### Results for crystals of space group R3m: elastic constant C13, elastic constant C44, elastic constant C33 and maximum zone-centre phonon frequency without LO shift

For 16 crystals of space group R3m, the elastic constant C13, elastic constant C44, elastic constant C33 and maximum zone-centre phonon frequency without LO shift were computed at the PBE level in CP2K 2026.2 and are listed here.

```
crystal    C13 (GPa)  C44 (GPa)  C33 (GPa)  max. phonon at Γ, no LO shift (cm⁻¹)
LiCuIBr        16.22       6.07       44.5                                332.35
KLaTeS         16.94      16.82       44.6                                199.71
SiSn2Pb        21.49      19.47       72.2                                279.24
SiGePb2        18.26      20.04       76.6                                275.07
GePb2C         29.74      19.60       88.4                                423.04
ZnCdSe2        32.46      16.96       90.0                                196.37
GaInSbAs       22.63      22.91       94.8                                231.34
Si3Ge3Sn4      26.03      28.78      100.8                                432.53
LiGaS2         17.35       6.27      108.5                                429.71
SiGe9          24.91      41.72      130.5                                372.28
Hf2GeSn        76.61      69.64      169.5                                202.05
InBP2          47.76      44.45      228.3                                712.62
YGaN2          78.79      11.48      250.1                                621.00
VGaC2          94.99      48.05      269.8                                785.46
ZnGeN2         67.50      67.57      286.1                                723.90
ScAlO3        137.88     123.95      286.4                                658.18
```

In most cases, the crystals with the higher maximum zone-centre phonon frequency without LO shift also showed the higher elastic constant C33. The trend did not hold for GePb2C and Hf2GeSn: GePb2C had the higher maximum zone-centre phonon frequency without LO shift (423.04 cm⁻¹, against 202.05 cm⁻¹ for Hf2GeSn), but its elastic constant C33, 88.4 GPa, was lower than that of Hf2GeSn, 169.5 GPa. KLaTeS and Hf2GeSn had nearly the same maximum zone-centre phonon frequency without LO shift (199.71 cm⁻¹ and 202.05 cm⁻¹) but clearly different elastic constants C33 (44.6 GPa and 169.5 GPa).